Here we compare net spin moments per atom for 9 crystals of three elements. The values come from calculations with HSEsol, run in the unnamed code. The structures were relaxed beforehand with PBEsol, a different method. One column is different. The mean atomic mass comes from the formula, not from the calculations.

```
crystal                    net moment per atom (μB)  mean atomic mass (u)
BaMn2In2 (I4/mmm)                              0.00                 95.37
MnAlFe2 (Heusler)                              0.00                 48.40
GaCuO2 (P3m1)                                  0.03                 41.32
Cs3CeF6 (Fm-3m)                                0.10                 65.28
Li3CrS4 (P-43m)                                0.12                 25.13
LaTiO3 (P3m1)                                  0.20                 46.95
Tl2OsBr6 (Fm-3m)                               0.22                119.82
BaRuO3 (cubic perovskite)                      0.40                 57.28
Nd2CuO4 (I4/mmm)                               0.79                 59.43
```

In this table, net spin moment per atom and mean atomic mass show no clear relation. Of the crystals listed, 4 contain oxygen. On average their net spin moment per atom is 0.36 μB, against 0.09 μB for the rest.